Effective electron mass, band gap and effective hole mass for a set of crystals that contain germanium

Here we look at 6 crystals that contain germanium. Their effective electron mass, band gap and effective hole mass were calculated in VASP 6.6.1 with optB86b-vdW, and the table below shows the results. The crystal structures used here had been relaxed beforehand with PBE.

\begin{tabular}{lrrrr}
\hline
crystal & structure & electron mass (mₑ) & band gap (eV) & hole mass (mₑ) \\
\hline
HfZn2GeO6 & R3 & 0.3 & 2.830 & 3.511 \\
Si9Ge3N16 & P1 & 0.5 & 3.771 & 1.501 \\
Ge2SnO6 & C2 & 0.5 & 2.424 & 2.205 \\
GeTe4C & Cc & 0.5 & 0.318 & 0.321 \\
GeSe4C & Cc & 1.3 & 1.178 & 0.994 \\
HfGeO4 & I4\_1md & 0.3 & 1.766 & 1.780 \\
\hline
\end{tabular}

On the whole, the effective hole mass rises along with the band gap: where the band gap is larger, the effective hole mass is usually larger too. You can see an exception in Si9Ge3N16 and Ge2SnO6: Si9Ge3N16 has the larger band gap of the two, 3.771 eV compared with 2.424 eV, and still its effective hole mass (1.501 mₑ) is smaller than that of Ge2SnO6 (2.205 mₑ). The band gap is largest for Si9Ge3N16, at 3.771 eV, and smallest for GeTe4C, at 0.318 eV.